## Computed lattice parameter a and elastic constant C11 for a set of crystals of space group P3m1 that contain carbon

For each of the 13 crystals of space group P3m1 that contain carbon below, the lattice parameter a and elastic constant C11 were calculated with PET-OMat-S, using UPET.

| crystal | a (Å) | C11 (GPa) |
|---|---|---|
| Si3Ge2C | 3.6683 | 146 |
| Ge4SnC3 | 3.4842 | 167 |
| WSnC2 | 3.4655 | 175 |
| Si4GeSn2C5 | 3.3591 | 245 |
| Si2Sn3C3 | 3.3374 | 158 |
| ZrHf2C2N | 3.2772 | 460 |
| Zr2HfCN2 | 3.2669 | 423 |
| HfSi5C6 | 3.1629 | 366 |
| HfWC | 3.1248 | 396 |
| TaSi2SnC2 | 3.0993 | 305 |
| VSi2SnC2 | 3.0924 | 272 |
| NbWMo2Si2C2 | 2.9704 | 335 |
| TaMo2CN2 | 2.9194 | 583 |

The lattice parameter a ranges from 2.9194 Å for TaMo2CN2 to 3.6683 Å for Si3Ge2C. On the whole, the elastic constant C11 tends to be lower where the lattice parameter a is larger. Compare ZrHf2C2N and VSi2SnC2: the lattice parameter a is larger for ZrHf2C2N (3.2772 Å as opposed to 3.0924 Å), yet the elastic constant C11 of ZrHf2C2N is higher, at 460 GPa against 272 GPa. Comparing Zr2HfCN2 with TaSi2SnC2 gives a further exception. Although the lattice parameter a is larger for Zr2HfCN2 (3.2669 Å) than for TaSi2SnC2 (3.0993 Å), the elastic constant C11 of Zr2HfCN2 (423 GPa) is higher than that of TaSi2SnC2 (305 GPa). Splitting the table, the 3 crystals that contain germanium give a mean lattice parameter a of 3.5039 Å, while the others give 3.1716 Å.